# Results for sulfur-doped crystals: substitution energy and maximum atomic spin moment

For 15 sulfur-doped crystals we compute the substitution energy and maximum atomic spin moment with PBEsol in GPAW. The table gives the values.

```
crystal     crystal structure                                                              defect  substitution energy (eV)  max. spin moment of an atom (μB)
NiBr2                       –                                    S-doped, sheet, cell of 36 atoms                       1.0                              1.36
NaF                 rock salt                                           S-doped, cell of 32 atoms                       6.4                              0.43
CsAgBr2                  Cmcm                                           S-doped, cell of 32 atoms                       1.5                              0.13
Mn6Ni16P7               Fm-3m                                           S-doped, cell of 29 atoms                       0.9                              3.34
Cs2BrCl                P4/mmm                                           S-doped, cell of 32 atoms                       3.4                              0.42
Cs4ZnCl6                Im-3m                                           S-doped, cell of 33 atoms                       3.2                              0.41
Li2BrCl                  Imma                                           S-doped, cell of 32 atoms                       2.8                              0.38
Cs2LiInCl4               P4mm                                           S-doped, cell of 32 atoms                       3.5                              0.40
BaSrI2F2               P2_1/m                                           S-doped, cell of 24 atoms                       5.1                              0.34
CsICl2                   R-3m                                           S-doped, cell of 32 atoms                       1.9                              0.36
BC2N                     Pmm2                                           S-doped, cell of 32 atoms                      10.0                              0.23
Rb2IBr                 P4/mmm                                           S-doped, cell of 32 atoms                       2.8                              0.42
CaF2                 fluorite                                           S-doped, cell of 24 atoms                       7.4                              0.41
CsCl                rock salt                                           S-doped, cell of 32 atoms                       3.5                              0.43
Cs2IBr                 I4/mmm  S-doped, −0.8% biaxial strain in the (001) plane, cell of 32 atoms                       3.2                              0.41
```

For these crystals, knowing the maximum atomic spin moment tells us little about the substitution energy. S-doped Mn6Ni16P7 gives the largest maximum atomic spin moment, 3.34 μB. At the other end, S-doped CsAgBr2 gives 0.13 μB.

The protocol considers neutral defects only and references their energies to the pure elements for the exchanged atoms.